For this exercise we take 9 crystals of space group R-3m that contain fluorine and tabulate their net spin moment per atom and band gap on the k-point mesh, values that were calculated with PBE+U using VASP 6.6.1. Zero stands for any gap under 0.1 eV. Calculations of this kind do not show whether all of these crystals can actually be made, and some of them exist only on paper.

```json
[
  {"crystal": "Cs2MnTlF6", "net moment per atom (μB)": 0.40, "gap on the k-point mesh (eV)": 0.00},
  {"crystal": "Rb2LiCr3F12", "net moment per atom (μB)": 0.50, "gap on the k-point mesh (eV)": 3.13},
  {"crystal": "Cs4BaFe3F12", "net moment per atom (μB)": 0.20, "gap on the k-point mesh (eV)": 3.22},
  {"crystal": "K2TiCo3F12", "net moment per atom (μB)": 0.50, "gap on the k-point mesh (eV)": 1.63},
  {"crystal": "Rb4MnNi3F12", "net moment per atom (μB)": 0.05, "gap on the k-point mesh (eV)": 4.46},
  {"crystal": "K2LiCr3F12", "net moment per atom (μB)": 0.50, "gap on the k-point mesh (eV)": 3.16},
  {"crystal": "Cs2LiCr3F12", "net moment per atom (μB)": 0.50, "gap on the k-point mesh (eV)": 3.10},
  {"crystal": "Cs2CrNi3F12", "net moment per atom (μB)": 0.44, "gap on the k-point mesh (eV)": 0.00},
  {"crystal": "Cs2Co3SnF12", "net moment per atom (μB)": 0.17, "gap on the k-point mesh (eV)": 2.18}
]
```

The band gap on the k-point mesh does not follow the net spin moment per atom in any obvious way here. Taking the 4 crystals that contain chromium as one group, we find a mean net spin moment per atom of 0.48 μB, and for all other crystals 0.26 μB.